### Bromine-doped crystals and their calculated change in volume per atom and distance to the site's neighbours

For 18 bromine-doped crystals the table gives change in volume per atom and distance to the site's neighbours. The numbers were calculated with PBEsol, run in GPAW.

<table>
<tr><th>crystal</th><th>crystal structure</th><th>defect</th><th>change in volume (%)</th><th>mean distance to neighbours (Å)</th></tr>
<tr><td>CuCl</td><td>zinc blende</td><td>Br-doped, cell of 32 atoms</td><td>1.04</td><td>2.43</td></tr>
<tr><td>LiCu3I4</td><td>P-43m</td><td>Br-doped, cell of 32 atoms</td><td>-1.19</td><td>2.49</td></tr>
<tr><td>TaInS2</td><td>P-6m2</td><td>Br-doped, cell of 36 atoms</td><td>1.54</td><td>2.61</td></tr>
<tr><td>ZnS</td><td>zinc blende</td><td>Br-doped, cell of 32 atoms</td><td>3.15</td><td>2.64</td></tr>
<tr><td>Cu2ZnSnSe4</td><td>I-42m</td><td>Br-doped, cell of 32 atoms</td><td>1.48</td><td>2.68</td></tr>
<tr><td>MgSe2</td><td>P6_3/mmc</td><td>Br-doped, cell of 24 atoms</td><td>1.12</td><td>2.71</td></tr>
<tr><td>LiGaS2</td><td>P-3m1</td><td>Br-doped, cell of 36 atoms</td><td>1.81</td><td>2.73</td></tr>
<tr><td>PbS2</td><td>I4/mcm</td><td>Br-doped, cell of 24 atoms</td><td>2.00</td><td>2.79</td></tr>
<tr><td>InTe</td><td>I4/mcm</td><td>Br-doped, cell of 32 atoms</td><td>-0.26</td><td>2.82</td></tr>
<tr><td>Li2Cu2TeSe</td><td>P4mm</td><td>Br-doped, cell of 24 atoms</td><td>-0.26</td><td>2.87</td></tr>
<tr><td>Cu3Se2</td><td>Cmm2</td><td>Br-doped, cell of 30 atoms</td><td>1.87</td><td>2.87</td></tr>
<tr><td>MgIn2S4</td><td>spinel</td><td>Br-doped, cell of 28 atoms</td><td>1.71</td><td>2.88</td></tr>
<tr><td>SrCa4S5</td><td>R-3m</td><td>Br-doped, cell of 30 atoms</td><td>0.59</td><td>3.00</td></tr>
<tr><td>BaCa2S3</td><td>P-3m1</td><td>Br-doped, cell of 24 atoms</td><td>0.48</td><td>3.01</td></tr>
<tr><td>Na2Sr2CS</td><td>P-6</td><td>Br-doped, cell of 36 atoms</td><td>1.88</td><td>3.18</td></tr>
<tr><td>SnTe</td><td>rock salt</td><td>Br-doped, cell of 32 atoms</td><td>0.29</td><td>3.20</td></tr>
<tr><td>CdPbTe2</td><td>R-3m</td><td>Br-doped, cell of 28 atoms</td><td>0.62</td><td>3.21</td></tr>
<tr><td>CsI</td><td>rock salt</td><td>Br-doped, cell of 32 atoms</td><td>-0.98</td><td>3.71</td></tr>
</table>

There is no clear pattern between change in volume per atom and distance to the site's neighbours across these crystals. The distance to the site's neighbours spans from Br-doped CuCl, at 2.43 Å, to Br-doped CsI, at 3.71 Å.